Table of bulk modulus, maximum zone-centre phonon frequency without LO shift and minimum optical phonon frequency for crystals that contain sodium

For 8 crystals that contain sodium I calculated the bulk modulus, maximum zone-centre phonon frequency without LO shift and minimum optical phonon frequency with PET-OMat-S, using UPET, and collected the results below.

```
crystal    structure  bulk modulus (GPa)  max. phonon at Γ, no LO shift (cm⁻¹)  min. optical phonon at Γ (cm⁻¹)
BaNa2IN       P4/mmm               25.56                                 259.4                            47.27
NaLaBiI       P4/mmm               30.60                                 117.9                            32.49
Ba2NaLiP2      P-62m               33.91                                 316.4                            56.09
NaLaPI        P4/mmm               39.33                                 191.4                           -71.41
NaTaH3O          P-1               41.20                                1735.8                          -331.79
NaYNi4Si2      P-6m2               61.86                                 380.6                            56.87
NaScZn4P4       P2/m               68.96                                 329.6                            76.60
Na2CoRuO4       C2/m               93.56                                 529.2                           143.01
```

The highest bulk modulus belongs to Na2CoRuO4 (93.56 GPa), the lowest to BaNa2IN (25.56 GPa). Crystals with a higher maximum zone-centre phonon frequency without LO shift mostly have a higher bulk modulus as well, though not in every case. NaTaH3O and NaScZn4P4 go against this. NaTaH3O has the higher maximum zone-centre phonon frequency without LO shift of the two (1735.8 cm⁻¹ against 329.6 cm⁻¹), yet its bulk modulus is lower: 41.20 GPa against 68.96 GPa. The 3 crystals that contain iodine have a mean bulk modulus of 31.83 GPa, the others one of 59.90 GPa. Heads-up on the table: negative phonon frequencies here mean imaginary ones. A structure that has them is not stable in this form.